This table collects r2SCAN results for the minimum direct gaps of 9 crystals of three elements. I performed the calculations with VASP 6.6.1. For the crystal structures, I relied on a prior relaxation performed with PBEsol. Note on the mass column: these values follow from the formulas and were not computed.

| crystal | mean atomic mass (u) | minimum direct gap (eV) |
|---|---|---|
| Zr2N2O (Pm) | 45.29 | 0.3 |
| Zn3CdO4 (P3m1) | 46.57 | 0.5 |
| GaInN2 (P-6m2) | 53.14 | 0.6 |
| MnIn2O4 (spinel) | 49.80 | 1.0 |
| Al3GaSb4 (P-43m) | 79.71 | 1.0 |
| TaVO5 (Pm) | 44.56 | 1.6 |
| HfSn2O6 (I4/mmm) | 56.88 | 1.7 |
| Ta3SbO10 (P4mm) | 58.90 | 2.2 |
| KBiF6 (P4_2/mcm) | 45.26 | 3.6 |

In these data, knowing the minimum direct gap of a crystal says little about its mean atomic mass. At the upper end of the minimum direct gap values lies KBiF6 with 3.6 eV. At the lower end lies Zr2N2O with 0.3 eV.